## Overview of net spin moment per atom and band gap in crystals that contain chlorine

The net spin moment per atom and band gap shown here for 11 crystals that contain chlorine come from LDA calculations run in CP2K 2026.2. Structures used here come from an earlier relaxation with PBEsol.

```
crystal,structure,net moment per atom (μB),band gap (eV)
TiCl2,fluorite,0.67,0.63
Cs4MnAs2Cl12,R-3m,0.26,1.68
CrH12IN4Cl2,C2/m,0.15,2.08
CrAs4H12ICl2,C2/m,0.15,1.42
CrP4H12ICl2,C2/m,0.15,1.16
CaTiCl5,C2/c,0.14,0.00
Cs4NiAs2Cl12,R-3m,0.11,0.69
Rb4MoPbCl12,R-3m,0.00,0.00
K4MoPbCl12,R-3m,0.00,0.00
Cs4MoPbCl12,R-3m,0.00,0.00
Tl4MoPbCl12,R-3m,0.00,0.00
```

Averaged over the 3 crystals that contain chromium, the band gap is 1.55 eV. For the rest it is 0.38 eV. Crystals with a larger net spin moment per atom mostly have a larger band gap as well. Not every pair follows this. For TiCl2, the net spin moment per atom is larger than for CrH12IN4Cl2 (0.67 μB against 0.15 μB), but the band gap is smaller (0.63 eV against 2.08 eV).